**Computed minimum optical phonon frequency, elastic constant C13 and elastic constant C12 for a set of crystals of four elements**

What follows is a table of minimum optical phonon frequency, elastic constant C13 and elastic constant C12 for 9 crystals of four elements, computed with the unnamed code at the r2SCAN+D3(BJ)-ATM level.

```
crystal             min. optical phonon at Γ (cm⁻¹)  C13 (GPa)  C12 (GPa)
LaLuSc2O6 (R3)                                110.8      93.90      141.4
LaSc2BiO6 (R3)                                 84.2      71.13      127.9
La2YAl3O9 (P-3m1)                            -164.1     104.60      121.2
Ba2AlSbO6 (P4/mmm)                            116.5     102.79      105.1
KLaHf2O6 (P4/mmm)                             -49.4     103.59       73.9
InBPN (P3m1)                                  135.0      57.43       70.8
WMoSe2S2 (P-6m2)                               23.4       9.30       51.3
Al2InSbP2 (P3m1)                               48.8      37.53       44.5
Ga3InTe2Se2 (P3m1)                             16.5       9.52       21.1
```

The minimum optical phonon frequency ranges from -164.1 cm⁻¹ for La2YAl3O9 up to 135.0 cm⁻¹ for InBPN. No clear trend connects the elastic constant C12 with the minimum optical phonon frequency here. In the phonon tables, a negative frequency stands for an imaginary one, and its presence means that the structure is not stable in the form given.